## Minimum direct gap, surface energy, ionisation energy and electron affinity across films with (11-20) faces

For 14 films with (11-20) faces, the minimum direct gap, surface energy, ionisation energy and electron affinity below were calculated with PBE in Quantum ESPRESSO.

| crystal | crystal structure | film | minimum direct gap (eV) | surface energy (J/m²) | ionisation energy (eV) | electron affinity (eV) |
|---|---|---|---|---|---|---|
| K3BrCl2(11-20) | P-6m2 | 6.7 Å | 3.953 | 0.23 | 5.63 | 1.68 |
| Zn3Se2S(11-20) | P3m1 | 4.0 Å | 2.537 | 0.24 | 5.93 | 3.39 |
| HgAs2O6(11-20) | P-31m | 7.4 Å | 2.135 | 0.37 | 7.14 | 5.12 |
| InP(11-20) | wurtzite | 4.2 Å | 2.054 | 0.44 | 5.60 | 3.55 |
| AlGaSbP(11-20) | P3m1 | 4.1 Å | 1.721 | 0.36 | 5.43 | 3.82 |
| ZnSiN2(11-20) | R3m | 6.2 Å | 1.474 | 1.01 | 5.64 | 4.23 |
| ScTlS2(11-20) | P6_3/mmc | 9.5 Å | 1.464 | 0.49 | 4.27 | 2.80 |
| Sc2SeC(11-20) | P3m1 | 3.8 Å | 1.138 | 0.23 | 4.72 | 3.73 |
| Ga2PN(11-20) | P3m1 | 7.1 Å | 1.048 | 0.30 | 5.36 | 4.31 |
| GaInSb2(11-20) | P3m1 | 9.1 Å | 0.975 | 0.30 | 4.76 | 3.82 |
| GeTe(11-20) | R3m | 12.7 Å | 0.730 | 0.23 | 4.77 | 4.11 |
| Ga3SbAsP(11-20) | P3m1 | 6.2 Å | 0.496 | 0.51 | 5.00 | 4.63 |
| BiSb(11-20) | R3m | 11.2 Å | 0.307 | 0.38 | 4.41 | 4.27 |
| K4BeAsP(11-20) | R3m | 8.5 Å | 0.215 | 0.32 | 2.72 | 2.50 |

The ionisation energy ranges from 2.72 eV for K4BeAsP(11-20) to 7.14 eV for HgAs2O6(11-20). Where the minimum direct gap is larger, the ionisation energy is mostly higher as well. One exception: ScTlS2(11-20) has a larger minimum direct gap than Ga3SbAsP(11-20) (1.464 eV against 0.496 eV), while its ionisation energy is lower (4.27 eV against 5.00 eV).